Crystals of space group C222: band gap, formation energy and lattice parameter a

Using SIESTA 5.4.2 with vdW-DF-C09, we obtained the band gap, formation energy and lattice parameter a of 12 crystals of space group C222, listed in the table below. Mean atomic masses are taken from the formulas and do not depend on the calculations.

```
crystal       band gap (eV)  formation energy (eV/atom)  a (Å)  mean atomic mass (u)
AuPdBi8                0.00                     -0.0294   6.71                197.52
AuPdSn8                0.00                     -0.2068   6.53                125.31
In8AuPd                0.00                     -0.1288   6.34                122.20
In6SbAsP4              0.00                     -0.1318   6.07                 84.12
Zr2GeO6                4.44                     -2.7260   6.03                 39.01
Hf2GeO6                4.35                     -2.7749   5.97                 58.40
Zn3Te2Se               1.22                     -0.3656   5.95                 88.39
Al6SbAsP4              1.13                     -0.4709   5.66                 40.21
Ga6SbAsP4              0.71                     -0.2888   5.64                 61.58
Ti2GeO6                3.76                     -2.6624   5.64                 29.37
Al4Cu2AsPSe4           0.89                     -0.5480   5.59                 54.73
ZrGe2SnO8              1.63                     -2.1602   5.51                 40.27
```

In most pairs of crystals, the one with the higher mean atomic mass also has the larger lattice parameter a. Compare Ga6SbAsP4 and Zr2GeO6: the mean atomic mass is 61.58 u for Ga6SbAsP4 and 39.01 u for Zr2GeO6, while the lattice parameter a is 5.64 Å and 6.03 Å. Against the tendency, the lattice parameter a of Ga6SbAsP4 is smaller.